Computed density and density of states near the Fermi level of crystals of two elements

All 10 crystals of two elements in the table were run through GPAW with PBEsol to obtain their density and density of states near the Fermi level.

```
crystal  structure  density (g/cm³)  DOS within 0.2 eV of the Fermi level (states/eV per atom)
ZrP       P6_3/mmc            5.609                                                        0.3
ZnAl     CsCl type            4.914                                                        0.4
CdHg3       I4/mmm           13.306                                                        0.3
AlAs     NiAs type            4.679                                                        0.2
NiIr5        P-6m2           20.779                                                        1.3
VMo7        P4/mmm            9.980                                                        0.6
ZrZn     CsCl type            7.300                                                        0.3
Zn7Mo        Fm-3m            8.187                                                        0.3
Pb5P           R32           10.839                                                        0.5
NiRu3         Pmm2           11.841                                                        1.0
```

Sorting by density roughly sorts by density of states near the Fermi level as well, with a higher density usually meaning a higher density of states near the Fermi level. An exception is CdHg3 against VMo7. Its density is higher (13.306 g/cm³ against 9.980 g/cm³), yet its density of states near the Fermi level is lower (0.3 states/eV per atom against 0.6 states/eV per atom). A further pair goes against the trend as well. Compared with ZnAl, Zn7Mo has the higher density, 8.187 g/cm³ against 4.914 g/cm³, but its density of states near the Fermi level, at 0.3 states/eV per atom, is lower than the 0.4 states/eV per atom of ZnAl.